## Computed maximum shift of a host atom, outward shift of the neighbours and defect formation energy of selected point defects in crystals that contain aluminium

I calculated the maximum shift of a host atom, outward shift of the neighbours and defect formation energy for 9 point defects in crystals that contain aluminium with PBE, using GPAW, and list the results below.

```
crystal    crystal structure                                                                                       defect  max. shift of a host atom (Å)  mean outward shift of neighbours (Å)  defect formation energy (eV)
AlAs                wurtzite                                                                 As vacancy, cell of 47 atoms                            0.3                                  -0.3                           4.1
Ga3AlAs4                P3m1                                                   Ga vacancy (site 1 of 3), cell of 31 atoms                            0.3                                  -0.2                           3.2
AlIn3P4                P-43m                                                           Al-on-P antisite, cell of 32 atoms                            0.2                                   0.1                           3.1
TaNbAl6               P4/mmm                                         Al vacancy (next to 8 Al and 4 Nb), cell of 31 atoms                            0.1                                   0.0                           2.1
AlCoMo2                F-43m                                         Mo vacancy (next to 4 Co and 4 Mo), cell of 31 atoms                            0.2                                   0.0                           2.0
Al2Cu              CdI2 type                                                                 Al vacancy, cell of 26 atoms                            0.1                                   0.0                           1.0
NaAlGe                P4/nmm                                                                 Na vacancy, cell of 23 atoms                            0.1                                  -0.1                           0.8
Be4AlCu                 Imm2  Cu-on-Be antisite (12-fold site), −4.5% biaxial strain in the (110) plane, cell of 36 atoms                            0.1                                   0.0                          -0.1
Al2GaAs2P               P3m1                                                          Al-on-Ga antisite, cell of 24 atoms                            0.0                                   0.0                          -0.3
```

The defect formation energy ranges from -0.3 eV for the Al-on-Ga antisite in Al2GaAs2P to 4.1 eV for the As vacancy in AlAs. As a rule, a larger maximum shift of a host atom goes with a higher defect formation energy in this table, with some exceptions. The Mo vacancy in AlCoMo2 goes against this. Its maximum shift of a host atom is larger than that of the Al vacancy in TaNbAl6 (0.2 Å against 0.1 Å), yet its defect formation energy is lower (2.0 eV against 2.1 eV).

The defect energies are for neutral defects, with atoms exchanged with the pure elements.